## Maximum atomic spin moment and maximum gap near the Fermi level in a set of point defects in crystals that contain silicon

For 7 point defects in crystals that contain silicon, the table lists the maximum atomic spin moment and maximum gap near the Fermi level as computed with RPBE. I ran all calculations in Quantum ESPRESSO. For the crystal structures, I relied on a prior relaxation performed with PBEsol.

\begin{tabular}{lrrrr}
\hline
crystal & crystal structure & defect & max. spin moment of an atom (μB) & max. gap near the Fermi level (eV) \\
\hline
Si3GeO8 & C2 & Si vacancy (site 1 of 2), cell of 23 atoms & 0.766 & 2.8 \\
Mg2SiSnN4 & I-4 & Sn vacancy, cell of 31 atoms & 0.520 & 0.9 \\
Si3N4 & P6\_3/m & 6.25\% C & 0.377 & 3.0 \\
ZnSiO3 & Imm2 & Zn vacancy, cell of 29 atoms & 0.259 & 3.1 \\
SiGeO4 & C222\_1 & Sb-doped, cell of 24 atoms & 0.198 & 2.4 \\
HfSiO4 & I4\_1/a & H interstitial, cell of 25 atoms & 0.136 & 4.9 \\
Si3Ge3N8 & P-6 & N vacancy (next to 3 Si), cell of 27 atoms & 0.049 & 2.1 \\
\hline
\end{tabular}

The H interstitial in HfSiO4 shows the largest maximum gap near the Fermi level in the table, 4.9 eV, while the Sn vacancy in Mg2SiSnN4 shows the smallest, 0.9 eV. I find no clear relation between the maximum atomic spin moment and the maximum gap near the Fermi level in this set. I find a mean maximum gap near the Fermi level of 3.3 eV for the 4 crystals that contain oxygen, and of 2.0 eV for all others.